We calculated the change in volume per atom, distance to the site's neighbours and maximum gap near the Fermi level of 8 point defects in crystals that contain oxygen with PBEsol in the unnamed plane-wave code and list the results below.

| crystal | crystal structure | defect | change in volume (%) | mean distance to neighbours (Å) | max. gap near the Fermi level (eV) |
|---|---|---|---|---|---|
| ZnGa2O4 | spinel | Ni-doped, cell of 28 atoms | -0.17 | 1.955 | 0.47 |
| TiO2 | I4/m | Hf-doped, cell of 36 atoms | 1.91 | 1.981 | 1.70 |
| Ta2O5 | Pmmn | 25% Sb | -0.10 | 1.984 | 1.33 |
| Ta2NiO6 | P4_2/mnm | 12.5% Cr | -0.01 | 1.992 | 0.69 |
| MgSnO2 | P2_1/m | Ga-doped, cell of 32 atoms | -0.99 | 1.999 | 0.52 |
| LaAlO3 | R-3c | 12.5% Ru | 1.84 | 2.007 | 2.06 |
| ZrO2 | Pca2_1 | 12.5% Nb | -0.90 | 2.108 | 3.16 |
| BiVO4 | I4_1/a | 3.12% Cl | 2.64 | 2.322 | 1.79 |

The smallest distance to the site's neighbours, 1.955 Å, belongs to Ni-doped ZnGa2O4, and the largest, 2.322 Å, to BiVO4 with 3.12% Cl. Crystals with a larger distance to the site's neighbours tend to have a larger maximum gap near the Fermi level as well. The trend does not hold for Ga-doped MgSnO2 relative to Hf-doped TiO2. The distance to the site's neighbours is larger for Ga-doped MgSnO2 (1.999 Å) than for Hf-doped TiO2 (1.981 Å), while the maximum gap near the Fermi level is smaller for Ga-doped MgSnO2 (0.52 eV) than for Hf-doped TiO2 (1.70 eV). The distance to the site's neighbours is 1.999 Å for Ga-doped MgSnO2 and 2.007 Å for LaAlO3 with 12.5% Ru, nearly equal, whereas the maximum gap near the Fermi level is clearly different at 0.52 eV and 2.06 eV respectively.